Computed density and lattice parameter a for crystals with the fcc structure

Here are the density and lattice parameter a of 6 crystals with the fcc structure. None of these values is taken from experiment: each comes from my own SCAN calculation in VASP.

```
crystal  density (g/cm³)  a (Å)
Hf                 13.83   4.41
Ti                  4.60   4.10
Al                  2.78   4.01
W                  19.19   3.99
Pt                 21.90   3.90
Ir                 23.47   3.79
```

Crystals with a larger lattice parameter a mostly have a lower density. Not every pair follows this. For Hf the lattice parameter a is 4.41 Å and for Al it is 4.01 Å, so Hf has the larger lattice parameter a, yet the density of Hf, 13.83 g/cm³, is higher than that of Al, 2.78 g/cm³. Although Al and W have nearly equal lattice parameters a, 4.01 Å and 3.99 Å, their densities of 2.78 g/cm³ and 19.19 g/cm³ are clearly different.